Computed minimum optical phonon frequencies for crystals that contain tin

The entries in the table are the minimum optical phonon frequencies of 16 crystals that contain tin, computed with r2SCAN in VASP 6.6.1. Unlike the other columns, the mean atomic mass needs no calculation. It is fixed by the formula alone.

```
crystal           structure  mean atomic mass (u)  min. optical phonon at Γ (cm⁻¹)
PtSn              NiAs type                   157                             74.2
CdSnTe2              P4/mmm                   122                             23.2
LaPdSn         half-Heusler                   121                             87.1
AgSn                WC type                   113                             59.7
Fe2PtSn               F-43m                   106                            147.7
CuPd2Sn              P4/mmm                    99                             94.6
PbSnS2                 R-3m                    98                            -51.2
GeSn                  I-4m2                    96                             44.5
Ge3Sn                  Cmcm                    84                             45.9
SnBrCl                 Cmmm                    78                            -49.9
CsSnCl3    cubic perovskite                    72                            -71.0
HfSnS4                 Imma                    71                             37.0
Si2GeSn                 R3m                    62                             65.7
CdCu2SnS4             I-42m                    61                             59.3
HfSn3O8                Cmmm                    55                            106.1
Si3SnO8                Pmmm                    28                            150.0
```

If the crystals are sorted by mean atomic mass, their minimum optical phonon frequency shows no clear pattern. Of the crystals listed, Si3SnO8 has the highest minimum optical phonon frequency, 150.0 cm⁻¹, and CsSnCl3 the lowest, -71.0 cm⁻¹. The phonon frequencies are collected in the table. Following common practice, an imaginary frequency is written with a negative sign, and its presence means that this form of the structure is not stable.